For 16 crystals of space group I-4m2, lattice thermal conductivity at 300 K and mean nearest-neighbour distance were calculated with PET-OMAD-S in UPET 0.3.1, and the table gives the results.

| crystal | lattice thermal conductivity at 300 K (W/(m K)) | mean nearest-neighbour distance (Å) |
|---|---|---|
| KLiCdTe2 | 1 | 3.02 |
| Mg2Zn2CdTe5 | 6 | 2.70 |
| Mg2Zn2CdSe5 | 6 | 2.51 |
| Mg2Zn2CdS5 | 10 | 2.39 |
| Al2InSb3 | 13 | 2.69 |
| In2BP3 | 13 | 2.30 |
| MgZn2S3 | 16 | 2.35 |
| AlGa2As3 | 27 | 2.45 |
| Si4GeSn | 27 | 2.41 |
| Al2GaSb3 | 32 | 2.66 |
| Ga2InP3 | 42 | 2.39 |
| AlIn2N3 | 70 | 2.04 |
| Ga2InN3 | 76 | 1.99 |
| Al2InN3 | 84 | 1.95 |
| AlGa2N3 | 104 | 1.92 |
| B3PN2 | 199 | 1.66 |

The highest lattice thermal conductivity at 300 K is that of B3PN2, at 199 W/(m K), and the lowest is that of KLiCdTe2, at 1 W/(m K). Crystals with a higher lattice thermal conductivity at 300 K mostly have a smaller mean nearest-neighbour distance. Al2GaSb3 and Mg2Zn2CdS5 go against this tendency. The lattice thermal conductivity at 300 K of Al2GaSb3 is 32 W/(m K) and that of Mg2Zn2CdS5 is 10 W/(m K), but the mean nearest-neighbour distance of Al2GaSb3, 2.66 Å, is larger than that of Mg2Zn2CdS5, 2.39 Å. Not all of these crystals are necessarily possible to make, which these calculations cannot show, and some exist only on paper.